**Maximum shift of a host atom, maximum gap near the Fermi level and defect formation energy for a set of point defects in crystals that contain aluminium**

The table below lists maximum shift of a host atom, maximum gap near the Fermi level and defect formation energy for 13 point defects in crystals that contain aluminium. All values were calculated with PBEsol in the unnamed code.

```
crystal,crystal structure,defect,max. shift of a host atom (Å),max. gap near the Fermi level (eV),defect formation energy (eV)
AlIn3N4,P-43m,"O interstitial, cell of 33 atoms",0.76,0.2,0.49
Ti2AlCuO6,R3,"O vacancy (site 1 of 2), cell of 39 atoms",0.86,0.9,5.04
Y2ScAlO6,R3,"Y vacancy (site 2 of 2), cell of 39 atoms",0.43,4.7,12.69
Sc2AlGaO6,Cm,"Sc vacancy (6-fold site), cell of 29 atoms",0.41,3.3,11.84
AlPO4,I-4,"Al-on-P antisite, −1.5% biaxial strain in the (001) plane, cell of 48 atoms",0.29,5.2,4.96
Y6AlInN8,C2/m,"Li interstitial, cell of 33 atoms",0.23,0.7,2.55
Al5Ga3AsP7,R3m,"Ga vacancy (site 2 of 3), cell of 47 atoms",0.24,0.9,4.56
AlGaO3,Cm,"O vacancy (next to 1 Al and 3 Ga), cell of 29 atoms",0.39,2.7,4.95
GaAlP2,R3m,"Ga vacancy, cell of 27 atoms",0.54,0.3,3.10
AlGa5As3P3,Cm,"Al-on-P antisite (site 3 of 3), cell of 36 atoms",0.13,0.8,2.83
RbKAlAgF6,F-43m,"K vacancy, cell of 39 atoms",0.13,3.5,4.61
Al2Ga4As3P3,P1,"Ga-on-Al antisite (next to 1 As and 3 P), cell of 36 atoms",0.01,1.2,0.31
Mg2AlInP2O10,P2_1,"O vacancy (site 5 of 10), cell of 31 atoms",0.26,3.4,4.97
```

The defect formation energy and the maximum gap near the Fermi level broadly rise together: where the defect formation energy is higher, the maximum gap near the Fermi level is mostly larger. The O vacancy in Ti2AlCuO6 and the K vacancy in RbKAlAgF6 go against this trend: the O vacancy in Ti2AlCuO6 has the higher defect formation energy of the two (5.04 eV against 4.61 eV), yet its maximum gap near the Fermi level is smaller (0.9 eV against 3.5 eV).

The 6 crystals that contain oxygen have a mean defect formation energy of 7.41 eV, compared with 2.64 eV for the rest. For the O vacancy in Ti2AlCuO6 and the O vacancy in Mg2AlInP2O10, the defect formation energy is almost the same (5.04 eV and 4.97 eV), while the maximum gap near the Fermi level differs markedly (0.9 eV and 3.4 eV). The defects carry no charge, and their energies are taken relative to the pure elements as the source and sink of atoms.